Using SIESTA and vdW-DF-C09, the mean nearest-neighbour distance and band gap were calculated for 10 crystals of space group Cm that contain phosphorus, as listed in the table below. The mean atomic mass needs no calculation, since the formula alone fixes it.

| crystal | mean atomic mass (u) | mean nearest-neighbour distance (Å) | band gap (eV) |
|---|---|---|---|
| In4BP5 | 62 | 2.338 | 0.24 |
| Al3In3P2N4 | 45 | 2.074 | 0.00 |
| Al2In2BP5 | 45 | 2.265 | 0.71 |
| CuAgSi4P6 | 39 | 2.263 | 0.00 |
| Al3InBP5 | 36 | 2.247 | 0.80 |
| InB7As3P5 | 36 | 2.027 | 0.00 |
| YAl3P3N | 35 | 2.188 | 1.10 |
| YAl3PN3 | 30 | 1.990 | 1.23 |
| Al4BP5 | 27 | 2.231 | 1.12 |
| AlB3PN3 | 17 | 1.563 | 1.05 |

On average, the band gap comes to 0.86 eV for the 7 crystals that contain aluminium and to 0.08 eV for the remaining ones. As a rule, the band gap goes down as the mean atomic mass goes up, though not in every case. Al2In2BP5 and InB7As3P5 go against this: Al2In2BP5 has a mean atomic mass of 45 u and InB7As3P5 one of 36 u, but the band gap is 0.71 eV for Al2In2BP5 and 0.00 eV for InB7As3P5, so that of Al2In2BP5 is larger. The same break in the trend shows up for In4BP5 and CuAgSi4P6. Although In4BP5 has the higher mean atomic mass of the two (62 u versus 39 u), its band gap (0.24 eV) is larger than that of CuAgSi4P6 (0.00 eV).